We start from a table of 10 crystals of space group P-3m1. The columns give the density and mean nearest-neighbour distance, which were obtained from SevenNet-l3i5+D3(BJ) calculations run in SevenNet. The mean atomic mass is not a result of the calculations. It follows directly from the chemical formula.

```
crystal    density (g/cm³)  mean atomic mass (u)  mean nearest-neighbour distance (Å)
Mg2SnO4              4.528                 33.05                                 1.99
ScGaIn2O6            5.894                 44.03                                 2.05
Sc2O3                4.144                 27.58                                 2.10
Li2ZrN2              4.437                 26.62                                 2.11
Mg2ZnO3              4.711                 27.00                                 2.11
Zr2TiO6              5.702                 36.26                                 2.13
CaMg2N2              2.993                 23.34                                 2.21
Mo2Se3S              6.563                 76.81                                 2.49
ZrHf4Se10            7.196                106.33                                 2.67
BiSe                 8.190                143.98                                 2.94
```

There is a clear tendency here: where the mean atomic mass is higher, the density is usually higher too. Compare Mg2SnO4 and Mg2ZnO3. Mg2SnO4 has the higher mean atomic mass, 33.05 u against 27.00 u. But its density, 4.528 g/cm³, is lower than the 4.711 g/cm³ of Mg2ZnO3. Why is Mg2SnO4 less dense than Mg2ZnO3 when its atoms are heavier? Its volume per atom of 12.1 Å³ is enough larger than the 9.5 Å³ of Mg2ZnO3 to outweigh the extra mass. The mean density is 7.316 g/cm³ for the 3 crystals that contain selenium and 4.630 g/cm³ for those that do not. If we sort by density, BiSe comes out on top with 8.190 g/cm³ and CaMg2N2 ends up last with 2.993 g/cm³.